Results for copper vacancies: defect formation energy and maximum shift of a host atom

In the table, calculated values of the defect formation energy and maximum shift of a host atom are given for 6 copper vacancies. The calculations were performed with UPET 0.3.1 at the PET-OMat-S level.

```
crystal	crystal structure	defect	defect formation energy (eV)	max. shift of a host atom (Å)
YCu3Te3	R-3	Cu vacancy, cell of 27 atoms	-0.2	0.28
Al3Ni2Cu	Cmmm	Cu vacancy, cell of 23 atoms	0.3	0.12
Al8Cu3Pt	C222	Cu vacancy (site 2 of 3), cell of 35 atoms	0.8	0.10
GaCuO2	P6_3/mmc	Cu vacancy, −1% biaxial strain in the (0001) plane, cell of 31 atoms	0.8	0.05
Al4CuRh	I422	Cu vacancy, cell of 23 atoms	0.9	0.04
TiAl4Cu	I-4m2	Cu vacancy, cell of 23 atoms	1.1	0.07
```

The extremes of the maximum shift of a host atom are given by the Cu vacancy in YCu3Te3 with 0.28 Å at the upper end and by the Cu vacancy in Al4CuRh with 0.04 Å at the lower end. A tendency is observed for the defect formation energy to be lower where the maximum shift of a host atom is larger. The Cu vacancy in TiAl4Cu goes against this: its maximum shift of a host atom is larger than that of the Cu vacancy in GaCuO2 (0.07 Å against 0.05 Å), yet its defect formation energy is higher (1.1 eV against 0.8 eV). The energies given are for neutral defects, with atoms taken from or given to the pure elements.